Band gaps for a set of crystals that contain sodium

GPAW calculations with HSE06@PBE gave the band gaps of the 12 crystals that contain sodium in the table. Structures were relaxed beforehand with PBE. The mean atomic mass is not a calculated result but follows from the formula.

```
crystal     structure  mean atomic mass (u)  band gap (eV)
NaLiN2O6          R-3                 15.39          5.114
Na2LiF3         P-3m1                 18.32          8.766
NaS          P6_3/mmc                 27.52          2.259
Na2SbH2Cl          Pm                 34.20          1.213
NaInF4           R-3m                 35.63          6.049
NaLaZr2O6      P4/mmm                 44.03          4.975
NaAuF4         I4/mcm                 49.33          4.117
K2NaGaAs2        Ibam                 53.46          1.410
RbNaHI           P4mm                 59.09          4.257
RbNaSe           Cmcm                 62.48          2.015
Na4Ag2SbAs       Amm2                 63.05          1.141
Na3Li3Bi2        P3m1                 63.47          0.631
```

On the whole, the band gap is smaller for crystals whose mean atomic mass is higher. Not every pair fits. Although the mean atomic mass of RbNaHI is higher than that of Na2SbH2Cl (59.09 u, 34.20 u), its band gap, 4.257 eV, is larger than the 1.213 eV of Na2SbH2Cl.